Given: the minimum direct gap, effective electron mass and lattice parameter a of 7 crystals of space group I-42d that contain tellurium, as calculated with r2SCAN in GPAW.

| crystal | minimum direct gap (eV) | electron mass (mₑ) | a (Å) |
|---|---|---|---|
| Ga2SnTe | 0.35 | 0.025 | 6.183 |
| GaAgTe2 | 0.75 | 0.079 | 6.349 |
| AlAuTe2 | 0.76 | 0.077 | 6.262 |
| AlAgTe2 | 1.69 | 0.140 | 6.364 |
| NaGaTe2 | 2.00 | 0.248 | 7.155 |
| LiGaTe2 | 2.21 | 0.545 | 6.382 |
| NaAlTe2 | 2.86 | 0.233 | 7.149 |

Of these, NaGaTe2 has the largest lattice parameter a (7.155 Å) and Ga2SnTe the smallest lattice parameter a (6.183 Å). Where the effective electron mass is larger, the lattice parameter a tends to be larger as well. An exception: LiGaTe2 has a larger effective electron mass than NaGaTe2 (0.545 mₑ against 0.248 mₑ), and still its lattice parameter a of 6.382 Å is smaller than that of NaGaTe2, 7.155 Å.